This table reports calculated density of states near the Fermi level, formation energy and basal-plane product of resistivity and mean free path for 7 crystals of space group P-3m1. All values come from r2SCAN calculations performed in the unnamed plane-wave code.

```
crystal	DOS within 0.2 eV of the Fermi level (states/eV per atom)	formation energy (eV/atom)	basal-plane product of resistivity and mean free path (×10⁻¹⁶ Ω m²)
HfPdTe4	0.26	-0.636	65.2
ZrPdTe4	0.28	-0.680	50.8
AlCo2Ge2	0.38	-0.188	13.4
Zr2VC3	0.38	-0.808	15.4
AlCu2Pt	0.40	-0.169	7.2
TiAl2	0.88	-0.159	7.2
Al2CuRu3	1.03	-0.314	7.3
```

An inverse relation between density of states near the Fermi level and basal-plane product of resistivity and mean free path is apparent. Crystals whose density of states near the Fermi level is higher generally have a smaller basal-plane product of resistivity and mean free path, though not in every case. One departure from the trend concerns Al2CuRu3 and AlCu2Pt. With 1.03 states/eV per atom against 0.40 states/eV per atom, Al2CuRu3 has the higher density of states near the Fermi level, but its basal-plane product of resistivity and mean free path (7.3 ×10⁻¹⁶ Ω m²) is larger than that of AlCu2Pt (7.2 ×10⁻¹⁶ Ω m²). Taking separately the 4 crystals that contain aluminium, one finds a mean density of states near the Fermi level of 0.67 states/eV per atom for them and of 0.31 states/eV per atom for the rest.